Lattice parameter a and density for a set of crystals of the CsCl type

For this exercise we took 8 crystals of the CsCl type and calculated their lattice parameter a and density with revPBE+D3(BJ), using VASP 6.6.1. The results are in the table.

```json
[
  {"crystal": "PbS", "a (Å)": 3.5823, "density (g/cm³)": 8.641},
  {"crystal": "SiO", "a (Å)": 2.7775, "density (g/cm³)": 3.418},
  {"crystal": "PbTe", "a (Å)": 3.9119, "density (g/cm³)": 9.287},
  {"crystal": "PbSe", "a (Å)": 3.7057, "density (g/cm³)": 9.340},
  {"crystal": "AlRu", "a (Å)": 2.9576, "density (g/cm³)": 8.216},
  {"crystal": "TiAl", "a (Å)": 3.1151, "density (g/cm³)": 4.113},
  {"crystal": "AlFe", "a (Å)": 2.8300, "density (g/cm³)": 6.070},
  {"crystal": "SnTe", "a (Å)": 3.7655, "density (g/cm³)": 7.662}
]
```

When we sorted the crystals by density, the lattice parameter a mostly rose along with it: where the density was higher, the lattice parameter a was usually larger too. Not all crystals followed this. Compared with SnTe, PbS had a higher density, 8.641 g/cm³ against 7.662 g/cm³, and still a smaller lattice parameter a, 3.5823 Å against 3.7655 Å. We then looked at a series in which one element moved down its group while the rest stayed the same: PbS 8.641 g/cm³, PbSe 9.340 g/cm³, PbTe 9.287 g/cm³. Here the density went up at some steps and down at others.